## Table of electron affinity, minimum direct gap and ionisation energy for films with (110) faces

The table lists the electron affinity, minimum direct gap and ionisation energy of 12 films with (110) faces. All values were calculated with r2SCAN in GPAW 26.7.0. Before these calculations, the structures were relaxed with PBEsol.

| crystal | crystal structure | film | electron affinity (eV) | minimum direct gap (eV) | ionisation energy (eV) |
|---|---|---|---|---|---|
| InCuSe2(110) | I-42d | 12.2 Å | 4.4 | 0.698 | 5.1 |
| InP(110) | zinc blende | 14.5 Å | 4.0 | 1.425 | 5.4 |
| ZnCdTe2(110) | I-42d | 11.1 Å | 3.4 | 2.020 | 5.4 |
| GaCuSe2(110) | I-42d | 5.9 Å | 4.7 | 1.085 | 5.5 |
| GaP(110) | zinc blende | 21.1 Å | 4.2 | 2.003 | 5.6 |
| AlAs(110) | zinc blende | 16.1 Å | 4.3 | 1.920 | 5.6 |
| RbBr(110) | rock salt | 14.5 Å | 1.2 | 4.520 | 5.8 |
| BP(110) | zinc blende | 9.6 Å | 5.0 | 1.796 | 5.8 |
| Cs2Ga2Br3Cl3(110) | Fmm2 | 7.5 Å | 2.9 | 3.062 | 5.9 |
| TiSnSe4(110) | Imma | 10.4 Å | 5.3 | 0.707 | 6.0 |
| AlP(110) | zinc blende | 7.7 Å | 4.4 | 2.092 | 6.1 |
| TiSnS4(110) | – | 8 Å, S at the surface | 5.5 | 0.856 | 6.3 |

In most cases, a larger minimum direct gap goes with a smaller electron affinity. AlP(110) and InP(110) go against this tendency. The minimum direct gap of AlP(110) is larger, 2.092 eV against 1.425 eV. Yet its electron affinity is larger, 4.4 eV against 4.0 eV. The mean minimum direct gap is 0.830 eV for the 3 crystals that contain selenium. It is 2.188 eV for the remaining crystals. Of all crystals in the table, RbBr(110) has the largest minimum direct gap, at 4.520 eV. The smallest minimum direct gap belongs to InCuSe2(110), at 0.698 eV.